The band gap, ionisation energy and electron affinity of 14 films with (11-20) faces that contain oxygen were calculated with PBE in CP2K 2026.2, and the results are collected in the following table. The calculations were done on structures relaxed beforehand with a separate method, PBEsol.

| crystal | crystal structure | film | band gap (eV) | ionisation energy (eV) | electron affinity (eV) |
|---|---|---|---|---|---|
| LiBiO3(11-20) | R-3c | 8.1 Å | 0.149 | 7.3 | 7.2 |
| Li2NbBiO6(11-20) | R-3 | 10.4 Å | 1.019 | 7.3 | 6.3 |
| Li2TaNbO6(11-20) | R-3 | 7.7 Å | 2.779 | 7.0 | 4.3 |
| BaTaSbO6(11-20) | P312 | 5.4 Å | 2.539 | 6.4 | 3.8 |
| InGaZnO4(11-20) | R3m | 8.3 Å | 1.413 | 6.1 | 4.7 |
| GaAgO2(11-20) | P3m1 | 7.8 Å | 0.873 | 6.1 | 5.2 |
| HfCdO3(11-20) | R3c | 5.5 Å | 2.129 | 5.9 | 3.8 |
| La2MgTiO6(11-20) | R-3 | 8.4 Å | 3.146 | 5.9 | 2.8 |
| ZnCdO2(11-20) | R3m | 6.7 Å | 0.933 | 5.8 | 4.8 |
| Mg5Zn5Se6O4(11-20) | – | 10 Å, O at the surface | 1.762 | 5.4 | 3.6 |
| ScAlMgO4(11-20) | R3m | 4.9 Å | 3.423 | 5.4 | 1.9 |
| LiAlO2(11-20) | R-3m | 4.2 Å | 2.501 | 5.3 | 2.8 |
| AlInCu2O4(11-20) | R-3m | 7.7 Å | 0.204 | 4.4 | 4.2 |
| LaYO3(11-20) | P3m1 | 3.8 Å | 2.899 | 4.3 | 1.4 |

- As a rule, though not without exceptions, a larger electron affinity goes together with a smaller band gap in this table.
- Li2TaNbO6(11-20) and Mg5Zn5Se6O4(11-20) go against this tendency. Li2TaNbO6(11-20) has the larger electron affinity (4.3 eV against 3.6 eV), yet its band gap is larger: 2.779 eV against 1.762 eV.
- The same kind of reversal occurs for Li2NbBiO6(11-20) relative to AlInCu2O4(11-20). Here Li2NbBiO6(11-20) is the crystal with the larger electron affinity, 6.3 eV as opposed to 4.2 eV, while its band gap turns out to be larger than that of AlInCu2O4(11-20) (1.019 eV against 0.204 eV).